# Young's modulus, Debye temperature, bulk modulus and Poisson's ratio of crystals that contain tellurium

Below are 14 crystals that contain tellurium. Their Young's modulus, Debye temperature, bulk modulus and Poisson's ratio were calculated with Stillinger-Weber. The program was LAMMPS 22 Jul 2025.

| crystal | Young's modulus (GPa) | elastic Debye temperature (K) | bulk modulus (GPa) | Poisson's ratio |
|---|---|---|---|---|
| Zn3Te2S (P3m1) | 85 | 279.93 | 82.87 | 0.33 |
| Zn2Cd3TeSeS3 (P1) | 84 | 286.83 | 66.39 | 0.29 |
| Zn3CdTe2SeS (Amm2) | 78 | 264.81 | 67.39 | 0.31 |
| Cd4TeSe2S (P1) | 74 | 248.39 | 52.08 | 0.26 |
| Cd5HgTe3S3 (P3m1) | 62 | 218.35 | 49.72 | 0.29 |
| Cd3Te2S (P3m1) | 62 | 219.43 | 47.58 | 0.28 |
| Cd6Te4SeS (P3) | 61 | 213.78 | 46.61 | 0.28 |
| Zn3HgTe3Se (Cm) | 57 | 201.83 | 56.04 | 0.33 |
| Cd3HgTe3S (Ima2) | 55 | 193.80 | 46.65 | 0.30 |
| ZnCd2Te3 (Cm) | 54 | 197.12 | 46.44 | 0.31 |
| ZnTe (zinc blende) | 53 | 205.85 | 51.11 | 0.33 |
| Cd6HgTe6Se (Cm) | 53 | 187.42 | 43.98 | 0.30 |
| ZnCd2HgTe4 (Pm) | 49 | 178.67 | 45.18 | 0.32 |
| Zn2CdHgTe4 (I-4) | 49 | 181.21 | 47.55 | 0.33 |

- The highest Debye temperature in the table belongs to Zn2Cd3TeSeS3, at 286.83 K. The lowest belongs to ZnCd2HgTe4, at 178.67 K.
- Crystals with a higher Young's modulus mostly have a higher Debye temperature as well.
- Not every pair follows the trend. For Cd3HgTe3S, the Young's modulus is 55 GPa and the Debye temperature is 193.80 K. For ZnTe, they are 53 GPa and 205.85 K. So Cd3HgTe3S has the higher Young's modulus but the lower Debye temperature.

Whether all of these crystals can be made is not answered by such calculations. Some of them have only been studied on paper.